# Calculated distance to the site's neighbours and change in volume per atom of point defects in crystals that contain arsenic

The distance to the site's neighbours and change in volume per atom of 18 point defects in crystals that contain arsenic were obtained from GFN1-xTB calculations run in tblite 0.8.0, and the results are tabulated here.

```json
[
  {"crystal": "InAs", "crystal structure": "zinc blende", "defect": "12.5% B", "mean distance to neighbours (Å)": 2.143, "change in volume (%)": -9.4},
  {"crystal": "Al5GaAs2P4", "crystal structure": "Cm", "defect": "8.33% C", "mean distance to neighbours (Å)": 2.101, "change in volume (%)": -2.7},
  {"crystal": "In3AsP2", "crystal structure": "Cm", "defect": "8.33% Ru", "mean distance to neighbours (Å)": 2.325, "change in volume (%)": -2.3},
  {"crystal": "BAs", "crystal structure": "zinc blende", "defect": "Se-doped, cell of 32 atoms", "mean distance to neighbours (Å)": 2.084, "change in volume (%)": 0.1},
  {"crystal": "Al2Ga2As3P", "crystal structure": "P-4m2", "defect": "Ge-doped, +0.5% biaxial strain in the (001) plane, cell of 32 atoms", "mean distance to neighbours (Å)": 2.619, "change in volume (%)": 0.4},
  {"crystal": "B2AsN", "crystal structure": "C2/m", "defect": "12.5% O, +3% biaxial strain in the (010) plane", "mean distance to neighbours (Å)": 1.577, "change in volume (%)": 0.4},
  {"crystal": "Al2Ga3As5", "crystal structure": "R3m", "defect": "Si-doped, cell of 30 atoms", "mean distance to neighbours (Å)": 2.364, "change in volume (%)": 0.9},
  {"crystal": "Al3Ga2As3P2", "crystal structure": "Cm", "defect": "11.1% Si", "mean distance to neighbours (Å)": 2.347, "change in volume (%)": 1.4},
  {"crystal": "Ga8SbAs7", "crystal structure": "R3m", "defect": "Pb-doped, cell of 48 atoms", "mean distance to neighbours (Å)": 2.795, "change in volume (%)": 1.6},
  {"crystal": "GaInAsP", "crystal structure": "Cm", "defect": "Te-doped, cell of 24 atoms", "mean distance to neighbours (Å)": 2.789, "change in volume (%)": 2.2},
  {"crystal": "Al2AsP", "crystal structure": "Cm", "defect": "16.7% Sn", "mean distance to neighbours (Å)": 2.546, "change in volume (%)": 2.4},
  {"crystal": "GaAlAs2", "crystal structure": "P-4m2", "defect": "Se-doped, cell of 32 atoms", "mean distance to neighbours (Å)": 2.533, "change in volume (%)": 2.5},
  {"crystal": "Al4AsP3", "crystal structure": "Amm2", "defect": "6.25% Pb", "mean distance to neighbours (Å)": 2.764, "change in volume (%)": 2.8},
  {"crystal": "Al7GaAs8", "crystal structure": "P-4m2", "defect": "Pb-doped, cell of 32 atoms", "mean distance to neighbours (Å)": 2.804, "change in volume (%)": 2.9},
  {"crystal": "Al2Ga4As3P3", "crystal structure": "Pm", "defect": "Se-doped, cell of 24 atoms", "mean distance to neighbours (Å)": 2.545, "change in volume (%)": 3.1},
  {"crystal": "In2AsP", "crystal structure": "P-4m2", "defect": "25% Sn", "mean distance to neighbours (Å)": 2.758, "change in volume (%)": 3.8},
  {"crystal": "AlGa2As2P", "crystal structure": "P3m1", "defect": "Te-doped, cell of 24 atoms", "mean distance to neighbours (Å)": 2.750, "change in volume (%)": 4.5},
  {"crystal": "In4As3P", "crystal structure": "Amm2", "defect": "25% Pb", "mean distance to neighbours (Å)": 2.743, "change in volume (%)": 5.7}
]
```

Where the change in volume per atom was larger, the distance to the site's neighbours was usually larger too. The tendency did not hold for Se-doped Al2Ga4As3P3 and Pb-doped Ga8SbAs7. Se-doped Al2Ga4As3P3 had a change in volume per atom of 3.1 % and a distance to the site's neighbours of 2.545 Å, while Pb-doped Ga8SbAs7 had 1.6 % and 2.795 Å, so the larger change in volume per atom came with the smaller distance to the site's neighbours. Another exception concerned In4As3P with 25% Pb and Te-doped GaInAsP. Although In4As3P with 25% Pb had the larger change in volume per atom, at 5.7 % against 2.2 %, its distance to the site's neighbours was smaller, at 2.743 Å against 2.789 Å for Te-doped GaInAsP. The largest distance to the site's neighbours in the table, 2.804 Å, was found for Pb-doped Al7GaAs8. The smallest, 1.577 Å, was found for B2AsN with 12.5% O.